**Survey of point defects in crystals that contain phosphorus with respect to distance to the site's neighbours, density of states near the Fermi level and change in volume per atom**

Listed below are 9 point defects in crystals that contain phosphorus together with their distance to the site's neighbours, density of states near the Fermi level and change in volume per atom. Each value is the result of a PBE calculation performed in the unnamed plane-wave code.

```
crystal,crystal structure,defect,mean distance to neighbours (Å),DOS within 0.4 eV of the Fermi level (states/eV per atom),change in volume (%)
TiMnP2,P-3m1,5.56% Se,2.530,0.7,0.9
Sn4As3P,Pm-3m,"Te-doped, cell of 32 atoms",3.081,0.4,2.4
GaInSbP,R3m,"Ge-doped, cell of 28 atoms",2.732,0.2,0.5
Fe4AsP,P4mm,"Sn-doped, cell of 24 atoms",2.609,1.0,2.6
TaNbP2,Imm2,12.5% As,2.595,0.2,1.3
Ta2AsP,Imm2,10% Hf,2.626,0.3,1.3
CaMgHf2P4,P4/mmm,"Au-doped, cell of 64 atoms",2.557,0.2,0.1
Al2PN,C222,"Se-doped, +0.8% biaxial strain in the (110) plane, cell of 32 atoms",2.435,0.1,0.3
Mn2P,P-62m,"Te-doped, cell of 27 atoms",2.596,0.9,4.1
```

The change in volume per atom ranges from 0.1 % for Au-doped CaMgHf2P4 to 4.1 % for Te-doped Mn2P. In general, the density of states near the Fermi level is higher where the change in volume per atom is larger, with some exceptions. The tendency does not hold for TaNbP2 with 12.5% As and TiMnP2 with 5.56% Se: with 1.3 % the change in volume per atom of TaNbP2 with 12.5% As is larger than the 0.9 % of TiMnP2 with 5.56% Se, while the density of states near the Fermi level of TaNbP2 with 12.5% As, 0.2 states/eV per atom, is lower than that of TiMnP2 with 5.56% Se, 0.7 states/eV per atom.